Calculated maximum zone-centre phonon frequency without LO shift, density of states near the Fermi level and mean nearest-neighbour distance of crystals of space group P4/mmm

So far, 8 crystals of space group P4/mmm have been calculated with r2SCAN in VASP 6.6.1, and their maximum zone-centre phonon frequency without LO shift, density of states near the Fermi level and mean nearest-neighbour distance are listed in the table.

<table>
<tr><th>crystal</th><th>max. phonon at Γ, no LO shift (cm⁻¹)</th><th>DOS within 0.2 eV of the Fermi level (states/eV per atom)</th><th>mean nearest-neighbour distance (Å)</th></tr>
<tr><td>ZrTaC2</td><td>631</td><td>0.27</td><td>2.279</td></tr>
<tr><td>TaWC2</td><td>599</td><td>0.39</td><td>2.202</td></tr>
<tr><td>FeSi2</td><td>562</td><td>0.34</td><td>2.338</td></tr>
<tr><td>Hf2CN</td><td>553</td><td>0.20</td><td>2.285</td></tr>
<tr><td>TiAl</td><td>316</td><td>0.80</td><td>2.814</td></tr>
<tr><td>AlCu2W</td><td>312</td><td>0.23</td><td>2.550</td></tr>
<tr><td>AlCuPt2</td><td>255</td><td>0.18</td><td>2.643</td></tr>
<tr><td>CsHg4As3</td><td>131</td><td>0.27</td><td>2.910</td></tr>
</table>

Looking across the table, mean nearest-neighbour distance tends to fall as maximum zone-centre phonon frequency without LO shift rises, although the trend is not strict. Against this trend, ZrTaC2 has a higher maximum zone-centre phonon frequency without LO shift than TaWC2 (631 cm⁻¹ and 599 cm⁻¹), but its mean nearest-neighbour distance of 2.279 Å is larger than the 2.202 Å of TaWC2. Among these crystals, CsHg4As3 has the largest mean nearest-neighbour distance (2.910 Å) and TaWC2 the smallest (2.202 Å).